The values below are calculated, not measured. They give the density, mean nearest-neighbour distance and product of resistivity and mean free path of 18 crystals that contain aluminium, from PBEsol runs in VASP.

```
crystal    structure  density (g/cm³)  mean nearest-neighbour distance (Å)  resistivity × mean free path (×10⁻¹⁶ Ω m²)
AlIn          P4/mmm              5.6                                3.017                                         5.7
NaAlGe        P4/nmm              3.2                                2.776                                        66.2
TiAl            Pmma              3.9                                2.768                                        11.6
Al3Mo     Cu3Au type              4.9                                2.764                                         8.3
SrAlSi         P-6m2              3.3                                2.759                                        18.4
Ta3AlRu2      P4/mmm             13.4                                2.734                                        12.7
Ti2AlCu       I4/mmm              5.3                                2.731                                         7.1
CaAl2Ga2       P-3m1              3.5                                2.682                                        13.6
TiTaAlRu        Pmmm              9.8                                2.680                                         7.9
AlAu2         I4/mcm             13.3                                2.671                                        14.3
Al2CuPt       P4/mmm              9.5                                2.619                                         9.7
TiAlIr          I4mm             10.1                                2.616                                        14.8
Ta2Al3Ni        R-3m              9.6                                2.582                                        15.9
TaAl3Rh2        P4mm              9.0                                2.563                                        21.8
AlRh       NiAs type              7.8                                2.559                                         7.5
Al3NiRh2      P4/mmm              7.5                                2.534                                        12.0
AlCo2Rh         Immm              8.6                                2.468                                         8.6
AlCo            P3m1              5.7                                2.430                                         9.0
```

NaAlGe has the largest product of resistivity and mean free path in the table, 66.2 ×10⁻¹⁶ Ω m². AlIn has the smallest, 5.7 ×10⁻¹⁶ Ω m². For these crystals, the product of resistivity and mean free path and the density do not seem to be related.